In SIESTA 5.4.2, we ran vdW-DF-C09 calculations on 7 crystals that contain oxygen. The table holds the resulting density, mean nearest-neighbour distance, band gap and Poisson's ratio.

| crystal | structure | density (g/cm³) | mean nearest-neighbour distance (Å) | band gap (eV) | Poisson's ratio |
|---|---|---|---|---|---|
| ZnCuO2 | P4/mmm | 7.104 | 2.1077 | 0.00 | 0.341 |
| RuO2 | Pa-3 | 7.838 | 1.9790 | 0.00 | 0.282 |
| Zn3CuO4 | Pm-3m | 7.081 | 2.1171 | 0.00 | 0.331 |
| WO3 | P6/mmm | 6.365 | 1.9085 | 0.47 | 0.241 |
| TiO2 | Pa-3 | 4.645 | 1.9820 | 1.44 | 0.319 |
| Ba2CaMoO6 | I4/m | 5.764 | 2.1376 | 2.09 | 0.385 |
| Ba2CaWO6 | I4/m | 6.718 | 2.1425 | 2.79 | 0.318 |

On the whole, the density falls as the band gap rises: where the band gap is larger, the density is mostly lower. One exception is Ba2CaWO6, whose band gap of 2.79 eV is larger than the 1.44 eV of TiO2, whilst its density, 6.718 g/cm³, is higher than 4.645 g/cm³.